# Computed band gap, longitudinal speed of sound and shear modulus for a set of crystals that contain nitrogen

For 6 crystals that contain nitrogen, the band gap, longitudinal speed of sound and shear modulus listed here were calculated with PBE, using the unnamed code. As for the mean atomic mass, it follows from the formula and involves no calculation.

```
crystal   structure  mean atomic mass (u)  band gap (eV)  longitudinal speed of sound (km/s)  shear modulus (GPa)
Sc6AlN7        C2/m                 28.20          0.210                                 9.8                151.9
YAlIn2N4       Cmmm                 50.19          0.316                                 6.5                 89.5
GaInN2           Cm                 53.14          0.357                                 6.1                 72.0
NbN          I4_1md                 53.46          0.321                                 8.8                231.9
MoN       NiAs type                 54.98          0.000                                 7.4                118.7
TaNb2N3          Cm                 68.13          0.435                                 7.9                238.8
```

The shear modulus ranges from 72.0 GPa for GaInN2 to 238.8 GPa for TaNb2N3. Crystals with a higher longitudinal speed of sound mostly have a higher shear modulus as well. For Sc6AlN7, the longitudinal speed of sound of 9.8 km/s exceeds the 7.9 km/s of TaNb2N3, yet its shear modulus is lower, 151.9 GPa against 238.8 GPa, contrary to the trend.